Below are 7 crystals with the fluorite structure with their density, longitudinal speed of sound, elastic constant C11 and transverse speed of sound, each calculated with PBEsol using SIESTA 5.4.2.

| crystal | density (g/cm³) | longitudinal speed of sound (km/s) | C11 (GPa) | transverse speed of sound (km/s) |
|---|---|---|---|---|
| ZnIn2 | 7.1 | 3.236 | 76.68 | 1.52 |
| BiO2 | 9.7 | 4.753 | 264.10 | 2.25 |
| HfO2 | 10.9 | 5.791 | 564.46 | 2.90 |
| SbO2 | 6.9 | 5.948 | 306.24 | 2.84 |
| NiSi2 | 4.8 | 6.813 | 192.85 | 3.32 |
| CoSi2 | 5.0 | 7.556 | 257.36 | 3.81 |
| ZrO2 | 6.2 | 8.327 | 562.31 | 4.48 |

Crystals with a higher longitudinal speed of sound mostly have a lower density. HfO2 runs against this: its longitudinal speed of sound is higher than that of ZnIn2 (5.791 km/s against 3.236 km/s), but its density is higher (10.9 g/cm³ against 7.1 g/cm³). Averaged over the 4 crystals that contain oxygen, the density is 8.4 g/cm³. The remaining crystals average 5.6 g/cm³.